This brief covers 6 crystals of space group C2/m. Their mean nearest-neighbour distance and density of states near the Fermi level were calculated with r2SCAN, run in the unnamed plane-wave code.

| crystal | mean nearest-neighbour distance (Å) | DOS within 0.2 eV of the Fermi level (states/eV per atom) |
|---|---|---|
| Ta2I | 2.73 | 0.8 |
| Ta2Br | 2.68 | 0.7 |
| Ta2Cl | 2.61 | 0.6 |
| TiMo3N4 | 2.14 | 0.4 |
| Al5Cu3Ru2 | 2.51 | 0.4 |
| WMoSi4 | 2.59 | 0.1 |

Values of density of states near the Fermi level range from 0.1 states/eV per atom for WMoSi4 to 0.8 states/eV per atom for Ta2I. Where the mean nearest-neighbour distance is larger, the density of states near the Fermi level is mostly higher too. Compare WMoSi4 with TiMo3N4: the mean nearest-neighbour distance is 2.59 Å against 2.14 Å, so larger for WMoSi4, while the density of states near the Fermi level of WMoSi4 is lower, 0.1 states/eV per atom against 0.4 states/eV per atom. Splitting the table, the 3 crystals that contain tantalum give a mean density of states near the Fermi level of 0.7 states/eV per atom, and the rest give 0.3 states/eV per atom.